**The defect formation energy and maximum gap near the Fermi level of gallium vacancies**

The table below lists the defect formation energy and maximum gap near the Fermi level of 12 gallium vacancies. All values were calculated with PBE in the unnamed code.

```
crystal,crystal structure,defect,defect formation energy (eV),max. gap near the Fermi level (eV)
Ga6AsP5,Cm,"Ga vacancy (site 6 of 6), cell of 35 atoms",2.8,0.20
Al2Ga3As5,R3m,"Ga vacancy (site 2 of 3), cell of 39 atoms",3.2,0.40
Al2GaP3,Cm,"Ga vacancy (site 2 of 2), cell of 23 atoms",3.4,1.39
Ga3AsP2,P3m1,"Ga vacancy (next to 4 P), cell of 23 atoms",4.0,0.71
YGaIn2N4,Cm,"Ga vacancy, cell of 31 atoms",6.4,0.44
ScGa2N3,P6_3mc,"Ga vacancy (site 1 of 2), cell of 47 atoms",6.9,0.72
ScGaO3,Cm,"Ga vacancy (6-fold site), cell of 29 atoms",8.2,3.12
Ga3InO6,R3,"Ga vacancy (site 1 of 3), cell of 39 atoms",8.4,1.58
AlGa3O6,Cm,"Ga vacancy (site 2 of 3), cell of 39 atoms",8.9,2.08
Sc3GaO6,R-3,"Ga vacancy, cell of 39 atoms",9.2,3.91
MgGa2O4,Imma,"Ga vacancy (4-fold site), cell of 27 atoms",9.3,1.80
CaGa4O7,C2/c,"Ga vacancy (site 2 of 2), cell of 23 atoms",9.4,1.95
```

There is a tendency here: a higher defect formation energy usually goes along with a larger maximum gap near the Fermi level. The trend is not followed by the Ga vacancy in MgGa2O4 and the Ga vacancy in ScGaO3. The defect formation energy of the Ga vacancy in MgGa2O4 is higher (9.3 eV, against 8.2 eV for the Ga vacancy in ScGaO3), while the maximum gap near the Fermi level of the Ga vacancy in MgGa2O4, at 1.80 eV, is smaller than the 3.12 eV of the Ga vacancy in ScGaO3. Here is one more case that breaks the pattern. The defect formation energy is higher for the Ga vacancy in YGaIn2N4 (6.4 eV) than for the Ga vacancy in Al2GaP3 (3.4 eV), yet the maximum gap near the Fermi level of the Ga vacancy in YGaIn2N4, 0.44 eV, is smaller than the 1.39 eV found for the Ga vacancy in Al2GaP3. If you take only the 6 crystals that contain oxygen, their maximum gap near the Fermi level averages 2.41 eV, compared with 0.64 eV for the rest. The Ga vacancy in Sc3GaO6 and the Ga vacancy in MgGa2O4 have nearly the same defect formation energy (9.2 eV and 9.3 eV), but clearly different values of the maximum gap near the Fermi level: 3.91 eV and 1.80 eV. Of all the crystals in the table, the Ga vacancy in Sc3GaO6 has the largest maximum gap near the Fermi level, 3.91 eV, and the Ga vacancy in Ga6AsP5 has the smallest, 0.20 eV. The defect energies are for neutral defects, with atoms exchanged with the pure elements.